### Calculated net spin moment per atom and formation energy for crystals of three elements

The table below gives the net spin moment per atom and formation energy of 7 crystals of three elements, calculated with PBE+U in VASP.

```
crystal    structure  net moment per atom (μB)  formation energy (eV/atom)
EuSi2B2       I4/mcm                     0.000                       -0.04
Ni3TeO6           R3                     0.200                       -1.40
TaVO4         I4_1md                     0.333                       -3.05
V3AgO6            P2                     0.400                       -2.11
Na5Mn6O12         P1                     0.652                       -2.01
Eu2SiS4       P2_1/m                     2.000                       -1.84
Eu2NiP3         Pnma                     2.292                       -0.82
```

Of the crystals listed, EuSi2B2 has the highest formation energy, at -0.04 eV/atom, and TaVO4 the lowest formation energy, at -3.05 eV/atom. Within this set, knowing the net spin moment per atom of a crystal says little about its formation energy. If the table is divided according to whether the crystals contain oxygen, the 4 that do have a mean formation energy of -2.14 eV/atom and the rest -0.90 eV/atom.